The table below lists the calculated minimum optical phonon frequency, maximum zone-centre phonon frequency without LO shift and mean nearest-neighbour distance of 13 crystals that contain hafnium, obtained with MACE-MPA-0 in MACE.

| crystal | structure | min. optical phonon at Γ (cm⁻¹) | max. phonon at Γ, no LO shift (cm⁻¹) | mean nearest-neighbour distance (Å) |
|---|---|---|---|---|
| HfGe2SnO6 | I4/m | −244.4 | 780.91 | 2.1367 |
| HfSi2C3 | P3m1 | −33.7 | 764.60 | 1.9476 |
| BaZrHfSnO6 | I-4 | −95.2 | 747.31 | 2.2245 |
| HfTiZn2O6 | C2/m | −209.2 | 730.42 | 1.9626 |
| HfZn2SnO6 | P2_1/c | 19.1 | 703.69 | 2.0457 |
| HfNbC2 | R-3m | 129.5 | 677.23 | 2.2761 |
| HfNbSiO6 | Imm2 | −270.5 | 665.51 | 1.9845 |
| HfTi3V2N6 | Pmm2 | −40.0 | 604.58 | 2.0878 |
| Hf5NbC2N4 | P-3m1 | 66.3 | 571.48 | 2.2605 |
| BaHfSO2 | P4/mmm | −117.1 | 357.77 | 2.3823 |
| Hf2FePt3 | R-3m | −43.4 | 309.29 | 2.6943 |
| Zr3HfS8 | P4/mmm | −110.6 | 291.25 | 2.7018 |
| HfPd4Si | Pmmn | −111.3 | 288.67 | 2.5439 |

At one end of the range sits HfNbC2, with a minimum optical phonon frequency of 129.5 cm⁻¹. At the other end is HfNbSiO6, with −270.5 cm⁻¹. For these crystals, the minimum optical phonon frequency and the mean nearest-neighbour distance appear to vary independently of each other. Splitting the table helps here: the 3 crystals that contain carbon average 54.0 cm⁻¹ in minimum optical phonon frequency, the remaining ones −122.3 cm⁻¹. The phonon frequencies below follow the usual convention, with imaginary frequencies written as negative numbers. A structure with such a value is not stable in the form shown.